Debye temperature, density and elastic constant C44 for crystals of space group P6_3/mmc: calculated values

For 13 crystals of space group P6_3/mmc, we calculated Debye temperature, density and elastic constant C44 with PET-OMAD-S as implemented in UPET, and the results are collected below.

\begin{tabular}{lrrr}
\hline
crystal & elastic Debye temperature (K) & density (g/cm³) & C44 (GPa) \\
\hline
ZrOs2 & 288 & 15.87 & 63 \\
OsB2 & 575 & 13.12 & 195 \\
BaLiBi & 190 & 6.06 & 23 \\
SiGe3C2 & 445 & 5.85 & 39 \\
Ti3Ga & 426 & 5.63 & 73 \\
AlCuO2 & 599 & 5.13 & 33 \\
Al3Sn & 171 & 4.37 & 5 \\
KZnSb & 230 & 4.11 & 12 \\
SrAl2As2 & 358 & 3.97 & 40 \\
SrHCl & 368 & 3.58 & 29 \\
KCuP & 276 & 3.36 & 16 \\
Rb3As & 118 & 3.29 & 4 \\
K3As & 173 & 2.19 & 5 \\
\hline
\end{tabular}

Looking at the density, ZrOs2 sits at the top with 15.87 g/cm³, while K3As is at the bottom with 2.19 g/cm³. The density and the elastic constant C44 tend to go up together: where the density is higher, the elastic constant C44 is mostly higher as well.

The tendency does not hold for BaLiBi compared with SrAl2As2. Although the density of BaLiBi is higher, at 6.06 g/cm³ against 3.97 g/cm³, its elastic constant C44 of 23 GPa is lower than the 40 GPa of SrAl2As2. A mean density of 3.15 g/cm³ holds for the 3 crystals that contain arsenic, while the rest average 6.71 g/cm³.